### Computed substitution energy and maximum gap near the Fermi level of point defects in crystals that contain tin

The values of substitution energy and maximum gap near the Fermi level in the table come from r2SCAN+rVV10 calculations in the unnamed code on 9 point defects in crystals that contain tin.

```
crystal      crystal structure                      defect  substitution energy (eV)  max. gap near the Fermi level (eV)
Ca2SnO4                   Pbam  Ge-doped, cell of 56 atoms                      0.51                               3.455
SnS                       Pnma  Be-doped, cell of 32 atoms                     -0.37                               1.041
Cu2ZnSnS4                  I-4  Sc-doped, cell of 32 atoms                     -3.10                               0.707
Nb2FePtSn2               I-42d   P-doped, cell of 24 atoms                      0.26                               0.693
SnPb5Te4S2                  Pm  Na-doped, cell of 24 atoms                     -0.67                               0.572
GeSnSeS                     Pm  In-doped, cell of 32 atoms                     -0.29                               0.513
SnS2                     Fd-3m   C-doped, cell of 24 atoms                      5.51                               0.511
SnSb2Te2Se2                R3m  Li-doped, cell of 28 atoms                     -1.10                               0.239
Sn2Sb2Te4S               P-3m1  Se-doped, cell of 36 atoms                     -0.27                               0.217
```

In this table, the maximum gap near the Fermi level and the substitution energy show no clear relation. The maximum gap near the Fermi level ranges from 0.217 eV for Se-doped Sn2Sb2Te4S to 3.455 eV for Ge-doped Ca2SnO4. All defects here carry no charge. Their energies assume that atoms are exchanged with the pure elements.